## Crystals that contain carbon, calculated volume per atom and density

I calculated the volume per atom and density for 9 crystals that contain carbon with PBEsol, using VASP 6.6.1, and list the results below. The mean atomic mass needs no calculation. I derived it from the formula of each crystal.

\begin{tabular}{lrrrr}
\hline
crystal & structure & mean atomic mass (u) & volume per atom (Å³) & density (g/cm³) \\
\hline
Si2CN4 & Aea2 & 17.74 & 13.37 & 2.20 \\
NbSi5SnC5 & Pm & 34.34 & 13.56 & 4.21 \\
Si2GeC & Pmn2\_1 & 35.20 & 14.70 & 3.98 \\
ZrVC2 & P4/nmm & 41.55 & 10.89 & 6.34 \\
HfTiV2C2N2 & P4/mmm & 47.53 & 9.81 & 8.05 \\
GeSnC2 & R3m & 53.84 & 14.52 & 6.16 \\
Ru2MoCN2 & P3m1 & 56.35 & 9.97 & 9.39 \\
Al2Mo4CO & P-3m1 & 58.22 & 12.81 & 7.55 \\
Hf2TaNbC4 & P2/m & 84.86 & 11.54 & 12.22 \\
\hline
\end{tabular}

I find the largest value of volume per atom for Si2GeC, 14.70 Å³, and the smallest for HfTiV2C2N2, 9.81 Å³. Where the density is higher, the volume per atom tends to be smaller.

The tendency does not hold for GeSnC2 and Si2CN4. Although GeSnC2 has the higher density, 6.16 g/cm³ compared with 2.20 g/cm³, its volume per atom of 14.52 Å³ is larger than the 13.37 Å³ of Si2CN4. Despite its larger volume per atom, GeSnC2 is denser than Si2CN4, because its atoms are heavier on average (53.84 u against 17.74 u). With density equal to mean atomic mass over volume per atom, the mass difference decides the comparison. Averaged over the 3 crystals that contain silicon, the volume per atom is 13.88 Å³. For the rest it is 11.59 Å³.